The table lists band gap and volume per atom for 11 crystals that contain hafnium. All values were calculated with revPBE in SIESTA.

| crystal | band gap (eV) | volume per atom (Å³) |
|---|---|---|
| HfTi3N4 (Cmmm) | 0.000 | 10.422 |
| Zr2HfTiNb2N6 (Amm2) | 0.000 | 11.415 |
| ZrHfN2F2 (P-4m2) | 3.326 | 11.858 |
| ZrHfN2 (P3m1) | 0.000 | 12.150 |
| ZrHfCo4Si4 (Cmmm) | 0.000 | 13.700 |
| Sr3Hf2TiO9 (P-3m1) | 2.624 | 13.825 |
| Sr2HfSnO6 (Fm-3m) | 3.434 | 14.411 |
| HfTi3Si4 (Pm) | 0.000 | 15.805 |
| HfSiSnO6 (P2) | 3.213 | 20.650 |
| HfTi2O6 (C2) | 3.655 | 21.732 |
| HfGeO4 (P6_3mc) | 4.640 | 26.384 |

As a rule, where the volume per atom is larger, the band gap is larger too. HfTi3Si4 and ZrHfN2F2 go against this. HfTi3Si4 has the larger volume per atom (15.805 Å³ against 11.858 Å³), yet its band gap is smaller: 0.000 eV against 3.326 eV.

Averaged over the 5 crystals that contain oxygen, the volume per atom comes to 19.400 Å³. Over the others it comes to 12.558 Å³. The volume per atom ranges from 10.422 Å³ for HfTi3N4 to 26.384 Å³ for HfGeO4.